Using UPET at the PET-OMat-S level, I obtained the density and mean nearest-neighbour distance for 8 crystals that contain zirconium, as tabulated below.

| crystal | structure | density (g/cm³) | mean nearest-neighbour distance (Å) |
|---|---|---|---|
| ZrTe | WC type | 7.50 | 2.9287 |
| ZrV2 | I4/mmm | 6.42 | 2.6635 |
| ZrTiSi2Ge2 | C2 | 5.73 | 2.6559 |
| ZrMn2 | P6_3/mmc | 7.75 | 2.5938 |
| ZrTa2C3 | P-3m1 | 11.51 | 2.2580 |
| Zr3Nb3C4 | P3m1 | 6.76 | 2.2260 |
| ZrSiC2 | Pmc2_1 | 4.56 | 1.9599 |
| Zr2Hf4SiGeO16 | P-4m2 | 6.96 | 1.8760 |

I find no clear relation between the mean nearest-neighbour distance and the density in this set. Of all entries, ZrTe has the largest mean nearest-neighbour distance (2.9287 Å) and Zr2Hf4SiGeO16 the smallest (1.8760 Å).